**Minimum direct gaps of crystals that contain chlorine**

We calculated minimum direct gaps for 10 crystals that contain chlorine with PBE, running FLEUR. The values follow. Structures come from an earlier relaxation with PBEsol. Mean atomic masses come from the formulas, not from the calculations.

```
crystal      structure  minimum direct gap (eV)  mean atomic mass (u)
K2CuSbCl6        Fm-3m                      1.8                  47.6
CuCl         rock salt                      1.8                  49.5
CuCl            P4/nmm                      1.1                  49.5
FeAsCl          Pmn2_1                      0.5                  55.4
KIn2Cl3           Immm                      2.1                  62.5
LaClO           P4/nmm                      4.0                  63.5
Ba3In2Cl2O5     I4/mmm                      2.5                  66.0
InAgCl2           R-3m                      2.2                  73.4
Ba2IClF2          P4mm                      4.5                  79.2
LaTlAsCl           R3m                      2.1                 113.4
```

A higher mean atomic mass tends to go with a larger minimum direct gap, though not without exceptions. An exception is LaTlAsCl. Its mean atomic mass, 113.4 u, is higher than that of LaClO, 63.5 u, but its minimum direct gap, 2.1 eV, is smaller than the 4.0 eV of LaClO. FeAsCl and K2CuSbCl6 are also an exception: FeAsCl has the higher mean atomic mass (55.4 u against 47.6 u), yet its minimum direct gap is smaller (0.5 eV against 1.8 eV). At the ends of the minimum direct gap range stand FeAsCl, with 0.5 eV, and Ba2IClF2, with 4.5 eV.